Data set: transverse speed of sound, bulk modulus and maximum zone-centre phonon frequency without LO shift of crystals of space group Im-3m

We calculate the transverse speed of sound, bulk modulus and maximum zone-centre phonon frequency without LO shift of 16 crystals of space group Im-3m with PET-OMat-S, running UPET, and collect the results in this table. We derive the mean atomic mass from the chemical formula, not from the calculations.

```
crystal,transverse speed of sound (km/s),mean atomic mass (u),bulk modulus (GPa),"max. phonon at Γ, no LO shift (cm⁻¹)"
TiAl3Ni4,3.2,45,156,335.99
Al4RhIr3,2.9,98,218,336.48
Al3Ni4Sn,2.9,54,149,307.04
Ti4Ir7Ge6,2.6,116,195,285.23
CoW7,2.6,168,274,221.26
Ta3Mo5,2.5,128,230,238.04
Ga4FeIr3,2.5,114,207,240.93
Mg7Pd3,2.1,49,58,284.29
MnGa4Ir3,2.1,114,166,238.12
Li4Pt,2.0,45,33,435.56
AlNi4Ge3,1.5,60,135,275.78
Zr4Pt7Ge6,1.4,127,152,228.00
InNi4Ge3,1.2,71,123,229.38
GaNi4Ge3,1.2,65,130,209.09
Hf4Pt7Ge6,1.0,148,159,227.84
Cd7Pd3,0.9,111,61,180.70
```

The bulk modulus ranges from 33 GPa for Li4Pt to 274 GPa for CoW7. As a rule, though not without exceptions, the bulk modulus is higher where the mean atomic mass is higher. Cd7Pd3 and TiAl3Ni4 run against this tendency: Cd7Pd3 has the higher mean atomic mass (111 u against 45 u), yet its bulk modulus is lower (61 GPa against 156 GPa). Averaged over the 4 crystals that contain iridium, the bulk modulus comes to 196 GPa. The other crystals give a mean of 138 GPa. The series AlNi4Ge3 135 GPa, GaNi4Ge3 130 GPa, InNi4Ge3 123 GPa replaces one element by the next one down its group, and the bulk modulus drops at every step.